Computed density and mean nearest-neighbour distance across crystals of space group P-3m1

This table collects 8 crystals of space group P-3m1. Their density and mean nearest-neighbour distance were calculated with SIESTA at the PBEsol level. The mean atomic mass column needs no calculation of its own, since the formula fixes it.

```
crystal     density (g/cm³)  mean atomic mass (u)  mean nearest-neighbour distance (Å)
SiC                   3.131                    20                                1.770
MgZn2O3               5.838                    34                                2.121
NaCu2Au2P4            6.571                    74                                2.346
CoNiAs2               8.069                    67                                2.400
Sr2HN                 4.131                    48                                2.614
Mg2ZrHfSi2            5.857                    62                                2.717
CaCd2Sb2              6.128                   102                                2.924
CaHg2Bi2              9.790                   172                                2.997
```

Crystals with a higher mean atomic mass tend to have a larger mean nearest-neighbour distance as well, though not in every case. One exception is NaCu2Au2P4. Its mean atomic mass is higher than that of Sr2HN (74 u against 48 u), yet its mean nearest-neighbour distance is smaller (2.346 Å against 2.614 Å). Among the crystals in the table, CaHg2Bi2 has the largest mean nearest-neighbour distance at 2.997 Å, and SiC has the smallest at 1.770 Å.